Volume per atom, band gap and density for crystals of two elements

The table lists volume per atom, band gap and density for 11 crystals of two elements, calculated with PBEsol+D3 in SIESTA. Mean atomic mass comes from the formula, not from the calculations.

| crystal | mean atomic mass (u) | volume per atom (Å³) | band gap (eV) | density (g/cm³) |
|---|---|---|---|---|
| AlP (zinc blende) | 29.0 | 20.5 | 1.425 | 2.4 |
| MgF2 (rutile) | 20.8 | 11.1 | 6.711 | 3.1 |
| AlN (zinc blende) | 20.5 | 10.4 | 3.181 | 3.3 |
| MgBr2 (CdI2 type) | 61.4 | 25.8 | 4.417 | 3.9 |
| CaSe2 (I4/mmm) | 66.0 | 24.1 | 0.000 | 4.6 |
| SnS2 (P6_3mc) | 60.9 | 21.9 | 0.663 | 4.6 |
| BeTe (wurtzite) | 68.3 | 21.5 | 2.756 | 5.3 |
| GaTe (P-6m2) | 98.7 | 29.7 | 0.259 | 5.5 |
| InAs (zinc blende) | 94.9 | 28.0 | 0.000 | 5.6 |
| InSe (Pnnm) | 96.9 | 25.2 | 0.165 | 6.4 |
| Bi2Te3 (R-3m) | 160.2 | 33.2 | 0.178 | 8.0 |

A higher density tends to go with a smaller band gap. MgBr2 and AlP break the pattern. The density of MgBr2 is higher (3.9 g/cm³ against 2.4 g/cm³), but its band gap is larger (4.417 eV against 1.425 eV). Another exception: GaTe has a higher density than CaSe2 (5.5 g/cm³ against 4.6 g/cm³) and still a larger band gap (0.259 eV against 0.000 eV).